Here we collect 15 films that contain tantalum together with their mean nearest-neighbour distance, density of states near the Fermi level and work function. Every value was calculated with PBEsol, using GPAW 26.7.0.

```
crystal	crystal structure	film	mean nearest-neighbour distance (Å)	DOS within 0.2 eV of the Fermi level (states/eV per atom)	work function (eV)
ScTaC2(11-20)	R-3m	9.5 Å	2.13	0.287	3.686
TiTa(100)	Cmmm	4.9 Å	2.72	1.372	3.687
TaNb(100)	–	10 Å, Nb at the surface	2.76	0.901	3.725
TaNbC2(11-20)	P-6m2	6.1 Å	2.10	0.448	3.841
Ta3Si2Ge2Sn2(001)	–	13 Å, Sn at the surface	2.61	0.629	3.981
Ta3Nb2C5(110)	–	8 Å, Nb at the surface	2.03	0.378	4.040
Ti2TaSi6(100)	–	7 Å, Ta at the surface	2.46	0.627	4.206
TaAlGe(0001)	–	9 Å, Al at the surface	2.64	0.631	4.239
TaSi2(0001)	P6_222	6.6 Å	2.59	0.819	4.262
Ta2NbC3(10-10)	P-3m1	8.2 Å	2.08	0.372	4.278
TiTaC2(10-10)	R-3m	4.5 Å	2.03	0.708	4.351
Ta2W5Si5Ge3(100)	–	8 Å, Ta at the surface	2.59	0.690	4.439
Ta3As2P(010)	Imm2	15.2 Å	2.53	0.349	4.754
TaMo(010)	Cmmm	9.2 Å	2.71	0.803	4.765
Ta3Nb3Ge2C4(10-10)	–	8 Å, Ge at the surface	2.26	0.751	5.074
```

Of all the crystals in the table, Ta3Nb3Ge2C4(10-10) has the largest work function, 5.074 eV, and ScTaC2(11-20) the smallest, 3.686 eV. The work function and the mean nearest-neighbour distance do not appear to be related in any clear way here.